Transverse speed of sound and Poisson's ratio of crystals that contain oxygen

We calculated the transverse speed of sound and Poisson's ratio of 8 crystals that contain oxygen with SevenNet-0, running the calculations in SevenNet. The table gathers the results.

| crystal | structure | transverse speed of sound (km/s) | Poisson's ratio |
|---|---|---|---|
| MgCd4O5 | Cm | 2.0 | 0.39 |
| La4SnPb3O4 | I4mm | 1.4 | 0.37 |
| ZrGeO4 | I-4m2 | 3.2 | 0.37 |
| Zn2SO | P-4m2 | 2.6 | 0.34 |
| YTaO4 | Cmmm | 3.1 | 0.33 |
| ZnGa2O4 | spinel | 3.3 | 0.33 |
| Mg4OF6 | P4_2/nmc | 3.3 | 0.31 |
| Ba3NbSn2O9 | P-3m1 | 3.3 | 0.23 |

As a rough rule, crystals with a higher transverse speed of sound tend to have a lower Poisson's ratio. ZrGeO4 and Zn2SO run against this tendency. ZrGeO4 has the higher transverse speed of sound of the two (3.2 km/s and 2.6 km/s), while its Poisson's ratio is higher (0.37 and 0.34). Of all the crystals listed, MgCd4O5 has the highest Poisson's ratio and Ba3NbSn2O9 the lowest Poisson's ratio, with 0.39 and 0.23.